# Band gaps across crystals of space group P-43m

For 7 crystals of space group P-43m, the band gaps were calculated with WC. The calculations were run in FLEUR MaX-R8.1, and the results are collected in the table below. Structural relaxation preceded these calculations and was done with LDA. Unlike the other columns, the mean atomic mass comes from the formula alone.

| crystal | band gap (eV) | mean atomic mass (u) |
|---|---|---|
| ScAl3N4 | 3.20 | 22.7 |
| GaAl3N4 | 3.36 | 25.8 |
| TiAl3N4 | 0.00 | 23.1 |
| AlB3P4 | 0.80 | 22.9 |
| Na2Cd3Te4 | 1.01 | 99.3 |
| Na2Mg3Te4 | 2.21 | 69.9 |
| Al3BP4 | 1.02 | 27.0 |

The band gap ranges from 0.00 eV for TiAl3N4 to 3.36 eV for GaAl3N4. There is no discernible relation between the mean atomic mass and the band gap in these data. ScAl3N4 and AlB3P4 have nearly the same mean atomic mass, at 22.7 u and 22.9 u. Their band gaps, however, differ clearly: 3.20 eV and 0.80 eV.